The table below lists 6 crystals of space group Cm with their Poisson's ratio, band gap, longitudinal speed of sound and transverse speed of sound. All values were calculated with PBE in the unnamed code.

```
crystal	Poisson's ratio	band gap (eV)	longitudinal speed of sound (km/s)	transverse speed of sound (km/s)
In4Br3Cl	0.279	1.325	2.0	1.105
ScAlIn2N4	0.317	1.140	6.5	3.343
YGaIn2N4	0.336	0.422	5.5	2.753
AlIn3Sb4	0.273	0.000	3.6	2.025
Si2Ge4SnPb	0.234	0.000	4.3	2.530
Si6GeSn2C3	0.215	0.000	6.9	4.136
```

On the whole, a higher Poisson's ratio goes with a larger band gap in this table. Expect some exceptions. Compare YGaIn2N4 with In4Br3Cl: YGaIn2N4 has a higher Poisson's ratio (0.336 versus 0.279), and still its band gap of 0.422 eV is smaller than the 1.325 eV of In4Br3Cl.